# Calculated bulk modulus, formation energy and maximum zone-centre phonon frequency without LO shift for crystals that contain tungsten

Below are 9 crystals that contain tungsten. For each, the table gives bulk modulus, formation energy and maximum zone-centre phonon frequency without LO shift as calculated with optB88-vdW in CP2K 2026.2.

```
crystal,structure,bulk modulus (GPa),formation energy (eV/atom),"max. phonon at Γ, no LO shift (cm⁻¹)"
W2MoSi6,C222,198.46,-0.11,402.6
WMoTe2Se2,P-6m2,42.07,-0.33,280.5
NbWTe2Se2,P3m1,40.29,-0.41,276.6
WSe2,P6_3/mmc,47.43,-0.54,296.3
ReWSe2S2,P-6m2,49.31,-0.54,411.6
WMoSe4,P-6m2,47.41,-0.59,334.3
HfWCN,P4/mmm,299.78,-0.78,582.1
NbWSe2S2,P3m1,52.97,-0.94,389.7
WMo3S8,Imm2,58.22,-1.07,451.1
```

A higher maximum zone-centre phonon frequency without LO shift mostly goes with a higher bulk modulus in this table. ReWSe2S2 goes against this: its maximum zone-centre phonon frequency without LO shift is higher than that of W2MoSi6 (411.6 cm⁻¹ against 402.6 cm⁻¹), yet its bulk modulus is lower (49.31 GPa against 198.46 GPa). Mean bulk modulus: 46.58 GPa for the 6 crystals that contain selenium, 185.49 GPa for the rest.